**Density of states near the Fermi level and maximum atomic spin moment for a set of point defects in crystals that contain boron**

We start with a table of 7 point defects in crystals that contain boron. Its columns show the density of states near the Fermi level and maximum atomic spin moment, each calculated with GPAW 26.7.0 at the PBEsol level.

```
crystal    crystal structure                               defect  DOS within 0.4 eV of the Fermi level (states/eV per atom)  max. spin moment of an atom (μB)
VBO3                    R-3c           Ti-doped, cell of 40 atoms                                                      0.429                             1.925
Fe3NiB2                 Cmcm           Zn-doped, cell of 24 atoms                                                      0.830                             1.828
Fe2CoNiB4                 Pm                               25% Ga                                                      0.475                             0.000
Al2FeB6                 C2/m   B-on-Al antisite, cell of 27 atoms                                                      0.279                             1.722
FeNiB2                  Amm2  Fe-on-Ni antisite, cell of 24 atoms                                                      0.474                             0.863
Fe2B                  I4/mcm           Co-doped, cell of 24 atoms                                                      0.871                             1.817
MoB2                  P6/mmm           Cr-doped, cell of 24 atoms                                                      0.518                             1.367
```

Knowing the maximum atomic spin moment of a crystal in this table tells us little about its density of states near the Fermi level. The highest density of states near the Fermi level in this table is that of Co-doped Fe2B, 0.871 states/eV per atom, while the lowest is that of the B-on-Al antisite in Al2FeB6, 0.279 states/eV per atom.